The table lists maximum shift of a host atom and outward shift of the neighbours for 16 point defects in crystals that contain silicon. All values were calculated with PET-OMat-S in UPET.

| crystal | crystal structure | defect | max. shift of a host atom (Å) | mean outward shift of neighbours (Å) |
|---|---|---|---|---|
| SiGeSn2 | R3m | Si-on-Ge antisite, cell of 28 atoms | 0.067 | −0.06 |
| Si5GeN8 | R-3m | Si vacancy (4-fold site), cell of 27 atoms | 0.222 | 0.18 |
| ZrSi3GeSnN8 | R3m | N vacancy (next to 1 Ge, 2 Si and 1 Zr), cell of 27 atoms | 0.302 | 0.04 |
| HfCoNiSi2 | I-4m2 | Ni-on-Si antisite, cell of 25 atoms | 0.047 | 0.00 |
| WMoSi4C6 | P3m1 | C vacancy (site 5 of 6), cell of 47 atoms | 0.324 | −0.10 |
| MgAg2SiS4 | I-4 | Mg vacancy, cell of 31 atoms | 0.157 | −0.09 |
| SiGe2 | P3m1 | Ge vacancy (site 7 of 8), cell of 47 atoms | 0.206 | −0.20 |
| HfTi7Si8 | Pm | Ti vacancy (site 1 of 7), cell of 31 atoms | 0.117 | −0.07 |
| NiRuSi | Pm | Si vacancy (site 2 of 4), cell of 23 atoms | 0.138 | −0.03 |
| Si3Ge | Cm | Ge vacancy (site 2 of 2), cell of 31 atoms | 0.845 | 0.17 |
| V2CoNiSi2 | P-4m2 | Co-on-Si antisite, cell of 24 atoms | 0.081 | 0.08 |
| Si5C | I-4m2 | Si vacancy (site 2 of 3), cell of 53 atoms | 0.476 | −0.33 |
| Si5Ge3 | Cmm2 | Si-on-Ge antisite (next to 1 Ge and 3 Si), cell of 32 atoms | 0.042 | −0.04 |
| V2SiS2N2 | P-6m2 | Si-on-S antisite, cell of 28 atoms | 0.153 | 0.00 |
| NbSi3C4 | R3m | Si vacancy (site 1 of 3), cell of 31 atoms | 0.256 | 0.22 |
| TiPtSi | Pnma | Si vacancy, cell of 23 atoms | 0.125 | −0.08 |

Outward shift of the neighbours does not follow maximum shift of a host atom in any clear way here.